The values in the table below are the band gap, transverse speed of sound, elastic constant C13 and maximum zone-centre phonon frequency without LO shift of 9 crystals that contain hafnium, calculated with PBEsol using SIESTA.

```
crystal            band gap (eV)  transverse speed of sound (km/s)  C13 (GPa)  max. phonon at Γ, no LO shift (cm⁻¹)
HfMoN2 (P-3m1)               0.0                              4.19      191.6                                 578.5
HfMoN2 (P-6m2)               0.0                              4.08      174.2                                 555.2
HfNbN2 (P-6m2)               0.0                              3.95      161.2                                 652.2
HfNbO4 (I-4m2)               0.0                              1.86      156.5                                 623.5
ZrHfN2 (P4/mmm)              0.0                              3.97      111.8                                 523.6
Hf2SN2 (P6_3/mmc)            0.7                              2.81      109.2                                 630.6
Hf2CdAg (P4mm)               0.0                              2.07      103.7                                 167.0
CaHfSO2 (P4/mmm)             2.0                              3.60       35.0                                 562.8
HfTiS4 (I-4)                 1.5                              1.45       14.8                                 414.5
```

The elastic constant C13 and the band gap broadly run against each other here, so that a higher elastic constant C13 usually comes with a smaller band gap. An example that does not follow the pattern is Hf2SN2, whose elastic constant C13 of 109.2 GPa exceeds the 103.7 GPa of Hf2CdAg, while the band gap of Hf2SN2 (0.7 eV) is larger than that of Hf2CdAg (0.0 eV).